## Minimum direct gap and effective electron mass computed for crystals of space group C2/m that contain oxygen

The table lists minimum direct gap and effective electron mass for 17 crystals of space group C2/m that contain oxygen, calculated with PBEsol in VASP 6.6.1.

```
crystal     minimum direct gap (eV)  electron mass (mₑ)
NaCu7O4                       0.870               1.668
LaGaAu2O4                     1.106               0.303
Ca2TiPtO6                     1.148               0.833
Lu2Pb2O7                      1.164               0.296
LiBiO3                        1.223               0.371
La4GaAgO8                     1.483               0.519
Hf2Ge3O10                     1.620               0.346
Li4MgCdO4                     1.719               0.459
InBiO3                        1.908               0.291
In2Ag3BiO6                    2.052               0.961
Li2CdGeO4                     2.159               0.359
Sr2WO5                        2.839               0.728
InPOF5                        2.939               0.587
Hf2Al2O7                      3.431               0.505
LaLuO3                        3.901               1.181
Ba2LaSbO6                     4.000               0.574
Mg2P2O7                       5.593               0.459
```

The effective electron mass does not follow the minimum direct gap in any clear way here. At 1.668 mₑ, the effective electron mass of NaCu7O4 is the largest effective electron mass in the table. At 0.291 mₑ, that of InBiO3 is the smallest effective electron mass.